Crystals with the Heusler structure that contain ruthenium compared by lattice parameter a and Young's modulus

Here 12 crystals with the Heusler structure that contain ruthenium are set side by side by their lattice parameter a and Young's modulus. Every value was computed with PET-OMAD-S using UPET.

\begin{tabular}{lrr}
\hline
crystal & a (Å) & Young's modulus (GPa) \\
\hline
Ga2CoRu & 5.84 & 222 \\
LiZn2Ru & 5.92 & 114 \\
AlGaRu2 & 5.96 & 243 \\
Ga2RhRu & 5.97 & 244 \\
LiGa2Ru & 5.98 & 101 \\
Ga2IrRu & 6.00 & 244 \\
AlRu2W & 6.07 & 165 \\
TaAlRu2 & 6.12 & 336 \\
TiTaRu2 & 6.19 & 207 \\
TiNbRu2 & 6.19 & 193 \\
RuWMo2 & 6.22 & 221 \\
LiCd2Ru & 6.38 & 94 \\
\hline
\end{tabular}

LiCd2Ru has the lowest Young's modulus in the table (94 GPa), and TaAlRu2 the highest (336 GPa). Comparing the lattice parameter a with the Young's modulus reveals no obvious pattern among these crystals. Averaged over the 3 crystals that contain lithium, the Young's modulus comes to 103 GPa. The remaining crystals average 231 GPa.